Using GPAW 26.7.0 with LDA, we computed band gaps for 10 crystals of space group I4_1/amd. The values follow. These calculations use structures relaxed with PBEsol. The column of mean atomic mass needs no calculation, since the formula fixes it.

| crystal | mean atomic mass (u) | band gap (eV) |
|---|---|---|
| BaSi2 | 64.5 | 0.000 |
| Sn | 118.7 | 0.000 |
| RhO2 | 45.0 | 0.000 |
| Cu3O4 | 36.4 | 0.000 |
| BaCu2O2 | 59.3 | 1.289 |
| LiInO2 | 38.4 | 1.895 |
| LuVO4 | 48.3 | 2.811 |
| LiGaO2 | 27.2 | 3.273 |
| ScPO4 | 23.3 | 4.606 |
| LiAlO2 | 16.5 | 5.999 |

Crystals whose mean atomic mass is higher tend to have a smaller band gap. One case against the tendency is LuVO4 versus Cu3O4: mean atomic mass 48.3 u against 36.4 u, but band gap 2.811 eV against 0.000 eV, so the band gap of LuVO4 is larger.